# The minimum direct gaps of crystals of two elements

Calculated minimum direct gaps are given for 10 crystals of two elements. The calculations were done with PBE+D4 in VASP 6.6.1. Relaxation of the structures was done beforehand, with PBEsol. The mean atomic mass is fixed by the formula. It is not obtained from the calculations.

| crystal | minimum direct gap (eV) | mean atomic mass (u) |
|---|---|---|
| CdSe (zinc blende) | 0.619 | 96 |
| CdSe (wurtzite) | 0.674 | 96 |
| Au2O3 (Fdd2) | 1.220 | 88 |
| ZnSe (zinc blende) | 1.371 | 72 |
| ZnSe (wurtzite) | 1.406 | 72 |
| Bi2O3 (P2_1/c) | 2.419 | 93 |
| SiC (P3m1) | 3.116 | 20 |
| RbBr (CsCl type) | 4.341 | 83 |
| Al2O3 (C2/m) | 4.913 | 20 |
| SrF2 (fluorite) | 7.126 | 42 |

On the whole, the minimum direct gap is smaller in crystals whose mean atomic mass is higher. The trend is not without exceptions. Against this tendency, the minimum direct gap of Bi2O3 (2.419 eV) is larger than that of ZnSe (zinc blende) (1.371 eV), although Bi2O3 has a higher mean atomic mass (93 u against 72 u). At the top of the range in minimum direct gap stands SrF2, with 7.126 eV. At the bottom stands CdSe (zinc blende), with 0.619 eV. Of these crystals, 4 contain selenium. Their mean minimum direct gap is 1.018 eV. For the others, it is 3.856 eV.